Listed are 10 crystals that contain titanium with their Poisson's ratio and transverse speed of sound, each calculated with PET-OMAD-S in UPET.

| crystal | Poisson's ratio | transverse speed of sound (km/s) |
|---|---|---|
| TiTa2W3 (P2/m) | 0.384 | 1.8 |
| TiNbSi2 (Cmmm) | 0.327 | 3.2 |
| TiAl2Cu (R3m) | 0.335 | 2.8 |
| HfTiCN (P4/mmm) | 0.218 | 4.3 |
| TiTa2W2C5 (C2/m) | 0.282 | 3.5 |
| HfTiVN3 (P3m1) | 0.272 | 3.9 |
| TiW6 (Fmmm) | 0.333 | 2.4 |
| Ti3CN2 (P-3m1) | 0.228 | 5.7 |
| Zr2Ti2NbN5 (Immm) | 0.279 | 4.4 |
| Ti2CN (P4/mmm) | 0.222 | 5.8 |

In the table, the highest Poisson's ratio belongs to TiTa2W3 (0.384) and the lowest Poisson's ratio to HfTiCN (0.218). On the whole, the transverse speed of sound falls as the Poisson's ratio rises, though not in every case. The tendency does not hold for Ti3CN2 and HfTiCN: the Poisson's ratio of Ti3CN2 is higher (0.228 against 0.218), but its transverse speed of sound, 5.7 km/s, is higher than that of HfTiCN, 4.3 km/s. The mean Poisson's ratio is 0.244 for the 5 crystals that contain nitrogen and 0.332 for all others.